# Table of substitution energy, distance to the site's neighbours, change in volume per atom and gap between filled and empty levels for nickel-doped crystals that contain tin

Below are 6 nickel-doped crystals that contain tin. For each, the substitution energy, distance to the site's neighbours, change in volume per atom and gap between filled and empty levels are given. The values come from PBEsol calculations in VASP.

| crystal | crystal structure | defect | substitution energy (eV) | mean distance to neighbours (Å) | change in volume (%) | gap between filled and empty levels (eV) |
|---|---|---|---|---|---|---|
| NbCoSn | I-4m2 | Ni-doped, −1.5% biaxial strain in the (001) plane, cell of 24 atoms | 0.60 | 2.552 | 0.178 | 0.00 |
| CaCu2SnSe4 | I-4 | Ni-doped, cell of 32 atoms | 0.51 | 2.342 | −0.281 | 0.00 |
| Cu2ZnSnSe4 | I-42m | Ni-doped, cell of 32 atoms | 0.42 | 2.308 | −0.460 | 0.00 |
| BaSnO3 | cubic perovskite | Ni-doped, cell of 35 atoms | 4.51 | 1.959 | −2.579 | 0.65 |
| Ba2TiSnO6 | Fm-3m | Ni-doped, cell of 40 atoms | 9.01 | 1.940 | −1.032 | 0.59 |
| BaSrTiSnO6 | I-4 | Ni-doped, cell of 40 atoms | 8.76 | 1.919 | −1.148 | 0.82 |

In most cases a larger gap between filled and empty levels goes with a smaller change in volume per atom. This is a tendency, not a law. Compare Ni-doped BaSrTiSnO6 and Ni-doped BaSnO3. The gap between filled and empty levels of Ni-doped BaSrTiSnO6 is larger: 0.82 eV against 0.65 eV. But its change in volume per atom is larger: −1.148 % against −2.579 %. Crystals that contain oxygen: 3 entries, mean gap between filled and empty levels 0.69 eV. All others: mean gap between filled and empty levels 0.00 eV. We treat neutral defects only. The reference for exchanged atoms is the pure elements.